The following table contains the maximum gap near the Fermi level, maximum atomic spin moment and distance to the site's neighbours of 9 point defects in crystals that contain oxygen. None of the values are measured. They were obtained from calculations with optPBE-vdW in VASP 6.6.1.

| crystal | crystal structure | defect | max. gap near the Fermi level (eV) | max. spin moment of an atom (μB) | mean distance to neighbours (Å) |
|---|---|---|---|---|---|
| ZnO | zinc blende | Ag-doped, cell of 32 atoms | 0.4 | 0.2 | 2.248 |
| CaSiO3 | cubic perovskite | Bi-doped, cell of 40 atoms | 3.5 | 0.3 | 2.067 |
| MgO | rock salt | Ni-doped, cell of 54 atoms | 1.8 | 1.5 | 2.139 |
| BaAl2O4 | P6_322 | 25% Pb | 2.6 | 0.2 | 2.234 |
| CaWO4 | I4_1/a | V-doped, cell of 24 atoms | 3.4 | 0.2 | 1.744 |
| Li3PO4 | Pmn2_1 | Br-doped, cell of 32 atoms | 2.6 | 0.3 | 2.282 |
| SiO2 | I-42d | 6.25% Fe | 2.4 | 3.1 | 1.796 |
| WO3 | P4/nmm | Rh-doped, cell of 32 atoms | 0.9 | 0.9 | 1.905 |
| Y2ZnNiO6 | R-3 | Al-doped, cell of 40 atoms | 0.8 | 0.3 | 1.933 |

The maximum gap near the Fermi level does not follow the distance to the site's neighbours in any evident way here. Of all the entries, Ag-doped ZnO shows the smallest maximum gap near the Fermi level and Bi-doped CaSiO3 the largest, with values of 0.4 eV and 3.5 eV respectively.